Films that contain aluminium: density of states near the Fermi level and work function

The table below lists the density of states near the Fermi level and work function of 12 films that contain aluminium, calculated with r2SCAN in VASP. Structural relaxation had been done earlier, with LDA.

| crystal | crystal structure | film | DOS within 0.2 eV of the Fermi level (states/eV per atom) | work function (eV) |
|---|---|---|---|---|
| AlRu(110) | CsCl type | 8.4 Å | 0.78 | 4.7 |
| ZrAl2Ru3(110) | – | 12 Å, Zr at the surface | 0.74 | 4.5 |
| AlCo(110) | CsCl type | 11.9 Å | 0.43 | 4.9 |
| AlCoW(0001) | P3_112 | 10.7 Å | 0.57 | 4.6 |
| Al2GaAsN2(100) | I-4m2 | 10.1 Å | 0.10 | 3.6 |
| Al8Co3(100) | C2/m | 12.1 Å | 0.34 | 4.1 |
| TiTaAl4(100) | P2/m | 12.1 Å | 0.41 | 4.2 |
| Al5W(10-10) | P6_322 | 8.4 Å | 0.44 | 4.2 |
| Al6NiRu(11-20) | P-6m2 | 6.3 Å | 0.29 | 4.5 |
| NbAlN2(11-20) | P-3m1 | 4.3 Å | 0.38 | 3.6 |
| NaAlSi(100) | P4/nmm | 6.1 Å | 0.26 | 3.8 |
| TiAl2Ru3(110) | – | 12 Å, Ti at the surface | 0.59 | 4.8 |

As a rule, though with some exceptions, the crystals with the larger work functions also have the higher densities of states near the Fermi level. Not every pair follows the pattern. For AlCo(110) and ZrAl2Ru3(110), the work functions are 4.9 eV and 4.5 eV, so AlCo(110) has the larger work function, yet the densities of states near the Fermi level are 0.43 states/eV per atom and 0.74 states/eV per atom, and the density of states near the Fermi level of AlCo(110) is the lower one.